Below are 11 crystals of four elements with their minimum direct gaps. The values come from calculations with DD-RSH-CAM+SOC, run in the unnamed code. The structures come from an earlier relaxation with r2SCAN. The calculations do not give the mean atomic mass. The formula does.

| crystal | structure | mean atomic mass (u) | minimum direct gap (eV) |
|---|---|---|---|
| ZrTiSi2O8 | Immm | 26.9 | 4.2 |
| ZrTiGe2O8 | Immm | 34.4 | 4.3 |
| SiGeSn2O8 | Cmmm | 38.8 | 5.1 |
| HfSiSn2O8 | Cmmm | 47.7 | 5.6 |
| Y2InCu3O6 | C2/m | 48.3 | 4.1 |
| SiSn2PbO8 | Cmmm | 50.1 | 3.2 |
| ZrHf2TiO8 | Immm | 52.0 | 5.6 |
| Ba2ZrGeO6 | Fm-3m | 53.5 | 6.9 |
| Ba2ZrSnO6 | Fm-3m | 58.1 | 7.3 |
| Ba2LaNbO6 | C2/m | 60.2 | 5.9 |
| Ba2ZrHfO6 | Fm-3m | 64.0 | 6.1 |

The minimum direct gap is largest for Ba2ZrSnO6 (7.3 eV) and smallest for SiSn2PbO8 (3.2 eV). Crystals with a larger minimum direct gap mostly have a higher mean atomic mass. ZrTiGe2O8 is an exception. Its minimum direct gap is larger than that of SiSn2PbO8 (4.3 eV against 3.2 eV). But its mean atomic mass is lower: 34.4 u against 50.1 u. Mean minimum direct gap of the 4 crystals that contain barium: 6.5 eV. Mean minimum direct gap of the others: 4.6 eV.